The table lists the minimum optical phonon frequency and Debye temperature of 16 crystals of two elements, calculated with PET-MAD-S 1.6 in UPET.

```
crystal    structure  min. optical phonon at Γ (cm⁻¹)  elastic Debye temperature (K)
CdPd2    cubic Laves                            -54.3                          210.8
InF3       ReO3 type                            119.1                          387.7
SrPd2    cubic Laves                             78.8                          231.8
ScF3       ReO3 type                            136.6                          530.6
PtP2            Pa-3                            118.7                          459.9
Nb3W5          Im-3m                            116.2                          304.4
TaMo2          P-3m1                            131.6                          336.4
Al2Pb           Immm                             45.1                          166.2
Nb2W3         I4/mmm                             93.7                          300.5
V2Ga          I4/mmm                            216.7                          396.0
NbW6            Fmmm                             49.5                          328.8
InSb        wurtzite                             34.5                          193.7
WMo6            Fmmm                             57.9                          399.0
Sc3Ru2        P6_3/m                             20.7                          282.1
NaAu2    cubic Laves                             64.0                          190.7
Al5Pt         I4/mcm                            117.4                          433.2
```

A higher minimum optical phonon frequency is, for the most part, accompanied by a higher Debye temperature. The tendency does not hold for Nb3W5 and WMo6. Although Nb3W5 has a higher minimum optical phonon frequency (116.2 cm⁻¹, compared with 57.9 cm⁻¹), its Debye temperature is lower: 304.4 K against 399.0 K. The tendency also fails for NaAu2 and Sc3Ru2. Of the two, NaAu2 has the higher minimum optical phonon frequency, at 64.0 cm⁻¹ against 20.7 cm⁻¹, while its Debye temperature (190.7 K) is lower than that of Sc3Ru2 (282.1 K). The highest minimum optical phonon frequency in the table belongs to V2Ga, the lowest minimum optical phonon frequency to CdPd2. Frequencies listed with a minus sign are imaginary. A structure with an imaginary mode is not stable in this form.